**Computed mean nearest-neighbour distances for crystals that contain selenium**

r2SCAN+D3(BJ) calculations performed in VASP provide the mean nearest-neighbour distances of the 16 crystals that contain selenium collected here. The mean atomic mass is included for reference. It is derived from the formula rather than from the calculations.

```
crystal	structure	mean nearest-neighbour distance (Å)	mean atomic mass (u)
WMo3SeS7	Cm	2.409	65
W2SeS3	P-3m1	2.427	90
GaInSeS	Cm	2.444	74
Ga4Au4Se7S	P3m1	2.446	103
NbWSe2S2	P3m1	2.489	83
Sb3As5Se12	Pm	2.497	84
TiPt3Se8	C2/m	2.520	105
Al2TeSe	P6_3mc	2.544	65
Ga3In5Se8	P3m1	2.578	88
HfSeS	R3m	2.596	97
NbWTeSe3	P3m1	2.597	107
ReWTe2Se2	P-6m2	2.620	131
ZrHf2TaSe8	P2/m	2.638	105
HgCdSe2	P3m1	2.653	118
Sn6Se11S	Cm	2.691	90
BiAs3Te5Se	Cm	2.731	115
```

A higher mean atomic mass is, for most entries, accompanied by a larger mean nearest-neighbour distance. W2SeS3 and Al2TeSe run counter to this tendency. With 90 u, W2SeS3 has a higher mean atomic mass than Al2TeSe with 65 u, but a smaller mean nearest-neighbour distance: 2.427 Å compared with 2.544 Å. A further deviation concerns Ga4Au4Se7S. Its mean atomic mass is higher than that of Ga3In5Se8 (103 u against 88 u), but its mean nearest-neighbour distance is nevertheless smaller, at 2.446 Å compared with 2.578 Å for Ga3In5Se8. With 2.731 Å, BiAs3Te5Se has the largest mean nearest-neighbour distance of all entries, whereas the mean nearest-neighbour distance of WMo3SeS7, 2.409 Å, is the smallest.